## Formation energy, mean nearest-neighbour distance and density of states near the Fermi level of crystals of space group Cmmm

Using VASP 6.6.1 at the r2SCAN level, the formation energy, mean nearest-neighbour distance and density of states near the Fermi level were computed for 9 crystals of space group Cmmm, and the table below reports them.

| crystal | formation energy (eV/atom) | mean nearest-neighbour distance (Å) | DOS within 0.2 eV of the Fermi level (states/eV per atom) |
|---|---|---|---|
| Ba3Cu | 0.0866 | 3.2103 | 1.4 |
| TiMo7 | -0.0305 | 2.7140 | 0.7 |
| MoSi | 0.0105 | 2.5248 | 0.7 |
| W2SiGe | 0.4132 | 2.5494 | 0.6 |
| GaFe5 | -0.0725 | 2.4873 | 0.5 |
| Al2Co | -0.3000 | 2.4687 | 0.4 |
| Cu5Pt | -0.1062 | 2.5436 | 0.3 |
| IrWO4 | -1.5330 | 1.9716 | 0.2 |
| Al4CoPtIr2 | -0.9421 | 2.5431 | 0.2 |

Of the crystals in the table, W2SiGe has the highest formation energy, at 0.4132 eV/atom, and IrWO4 the lowest formation energy, at -1.5330 eV/atom. As a broad tendency, the crystals with a higher formation energy are also the ones with a higher density of states near the Fermi level, though not in every case. The tendency does not hold for W2SiGe and TiMo7. Here the crystal with the higher formation energy is W2SiGe (0.4132 eV/atom against -0.0305 eV/atom), but the density of states near the Fermi level of W2SiGe (0.6 states/eV per atom) is lower than that of TiMo7 (0.7 states/eV per atom).